**Computed mean nearest-neighbour distance and effective hole mass of crystals of space group Cmc2_1**

The mean nearest-neighbour distance and effective hole mass shown here for 6 crystals of space group Cmc2_1 were obtained by calculation, with LDA as the method and CP2K 2026.2 as the program.

```
crystal   mean nearest-neighbour distance (Å)  hole mass (mₑ)
Ge2N2O                                 1.7626           2.447
YAl2N3                                 1.9282           1.248
MgZn2O3                                1.9555           0.703
GaInSeS2                               2.3450           0.698
Ag2SiTe3                               2.5725           0.442
Mg3TeSe2                               2.5994           0.483
```

The effective hole mass and the mean nearest-neighbour distance tend to run against each other. Where the effective hole mass is larger, the mean nearest-neighbour distance is mostly smaller. The tendency does not always hold. For Mg3TeSe2 the effective hole mass is 0.483 mₑ, for Ag2SiTe3 it is 0.442 mₑ. The mean nearest-neighbour distance of Mg3TeSe2 is 2.5994 Å, which is larger than the 2.5725 Å of Ag2SiTe3. No crystal in the table exceeds Mg3TeSe2 in mean nearest-neighbour distance, which reaches 2.5994 Å there, and none falls below Ge2N2O, at 1.7626 Å.